The density of states near the Fermi level, net spin moment per atom and maximum atomic orbital moment in the following table were computed in VASP with r2SCAN+SOC, for 12 crystals of three elements. I should mention that the geometries were relaxed with PBEsol before these calculations were done. Unlike the other columns, the mean atomic mass was not calculated but taken from the formula.

| crystal | structure | DOS within 0.2 eV of the Fermi level (states/eV per atom) | net moment per atom (μB) | max. orbital moment of an atom (μB) | mean atomic mass (u) |
|---|---|---|---|---|---|
| LaMnGe | P4/nmm | 0.897 | 1.06 | 0.00 | 88.8 |
| Pr2TeO2 | P-3m1 | 1.204 | 0.80 | 0.35 | 88.3 |
| FeNiPd2 | P2/m | 0.737 | 1.14 | 0.05 | 81.8 |
| Pr2SeO2 | P-3m1 | 1.107 | 0.79 | 0.31 | 78.6 |
| VPbO2 | R-3m | 0.554 | 0.45 | 0.03 | 72.5 |
| Pr2SO2 | P-3m1 | 1.040 | 0.79 | 0.31 | 69.2 |
| Gd2CuO4 | I4/mmm | 0.099 | 1.98 | 0.01 | 63.1 |
| GaCo4Ni3 | P4/mmm | 0.819 | 1.09 | 0.08 | 60.2 |
| FeCo2Ni | P2/m | 0.710 | 1.74 | 0.07 | 58.1 |
| Mn2FeNi | P2/m | 1.230 | 2.12 | 0.06 | 56.1 |
| VSnO2 | R-3m | 0.413 | 0.47 | 0.03 | 50.4 |
| VCuO2 | P6_3/mmc | 0.413 | 0.47 | 0.02 | 36.6 |

Looking down the columns, the crystals with the higher density of states near the Fermi level usually also have the larger maximum atomic orbital moment. Compare LaMnGe and VPbO2: the density of states near the Fermi level is higher for LaMnGe (0.897 states/eV per atom, against 0.554 states/eV per atom), but the maximum atomic orbital moment is smaller (0.00 μB, against 0.03 μB). If you separate the 3 crystals that contain praseodymium from the others, the mean maximum atomic orbital moment comes to 0.32 μB for them and 0.04 μB for the rest.